For 8 crystals of two elements, the Debye temperature and elastic constant C44 given below were computed with the unnamed plane-wave code at the r2SCAN level.

| crystal | structure | elastic Debye temperature (K) | C44 (GPa) |
|---|---|---|---|
| CoMo2 | I4/mcm | 479 | 135 |
| Ni3Pd | Cu3Au type | 437 | 112 |
| NaPt2 | cubic Laves | 308 | 92 |
| IrAs3 | Im-3 | 405 | 92 |
| Ge7Sn | P-43m | 339 | 58 |
| ZnO | wurtzite | 399 | 38 |
| Ge11Pb | P3m1 | 314 | 35 |
| CoGe | CsCl type | 301 | 25 |

The Debye temperature generally follows the elastic constant C44, being higher in crystals whose elastic constant C44 is higher. One departure from the trend concerns NaPt2 and ZnO: the elastic constant C44 of NaPt2 is higher (92 GPa versus 38 GPa), yet its Debye temperature (308 K) is lower than that of ZnO (399 K). The 3 crystals that contain germanium have a mean Debye temperature of 318 K, compared with 406 K for the remaining entries.